# Mean nearest-neighbour distance and density of crystals of three elements

Below are calculated values of mean nearest-neighbour distance and density for 14 crystals of three elements. The calculations used vdW-DF3-opt2 in Quantum ESPRESSO 7.5. The mean atomic mass is given for reference. It follows from the formula alone.

```
crystal	mean nearest-neighbour distance (Å)	density (g/cm³)	mean atomic mass (u)
ZrTi3Ge2 (I4mm)	2.682	6.220	63.35
GeSb2Te4 (R3m)	2.984	6.213	118.08
Li2GeSe3 (Cm)	2.361	3.791	53.90
ZrTiSe4 (P2/m)	2.594	5.438	75.83
B2AsN (P-4m2)	1.785	4.768	27.64
AgNbO3 (P4mm)	2.074	6.563	49.75
CaMoO4 (I4_1/a)	1.895	4.287	33.34
Ge2As2O (Cmc2_1)	2.094	4.910	62.22
ZrNi6Si4 (P-6m2)	2.310	6.899	50.52
ZnNiSb (half-Heusler)	2.556	7.943	81.94
Ga4BiP3 (P-43m)	2.443	5.226	72.60
Zn4SeS3 (P-43m)	2.354	4.458	54.58
SnTeSe (P1)	2.858	6.420	108.43
InAlSb2 (Pmn2_1)	2.715	4.940	96.33
```

In this table, the mean nearest-neighbour distance tends to be larger where the mean atomic mass is higher. Compare Ge2As2O with Li2GeSe3. The mean atomic mass of Ge2As2O is higher, at 62.22 u versus 53.90 u. Its mean nearest-neighbour distance, at 2.094 Å versus 2.361 Å, is smaller all the same. ZnNiSb too goes against the tendency when set beside ZrTi3Ge2. It has the higher mean atomic mass of the two, 81.94 u compared with 63.35 u for ZrTi3Ge2. Its mean nearest-neighbour distance, 2.556 Å, is smaller than the 2.682 Å found for ZrTi3Ge2.